For 8 crystals of space group P4/mmm, the volume per atom and maximum atomic spin moment given below were calculated at the r2SCAN+rVV10 level using the unnamed plane-wave code.

| crystal | volume per atom (Å³) | max. spin moment of an atom (μB) |
|---|---|---|
| TaCrC2 | 10.295 | 2.3 |
| SrTi3O6 | 11.429 | 1.6 |
| Ca3MnO4 | 12.940 | 4.2 |
| MnAl | 13.276 | 2.7 |
| FeNiPt2 | 13.375 | 3.5 |
| Sr3MgFe2O6 | 13.547 | 3.2 |
| Al2CoAg | 13.668 | 0.8 |
| CsLiCoF4 | 15.649 | 2.5 |

For these crystals, volume per atom and maximum atomic spin moment vary largely independently of one another. The maximum atomic spin moment ranges from 0.8 μB for Al2CoAg to 4.2 μB for Ca3MnO4. With volume per atom values of 13.547 Å³ and 13.668 Å³, Sr3MgFe2O6 and Al2CoAg are close in this respect. Their maximum atomic spin moment, however, is 3.2 μB and 0.8 μB respectively.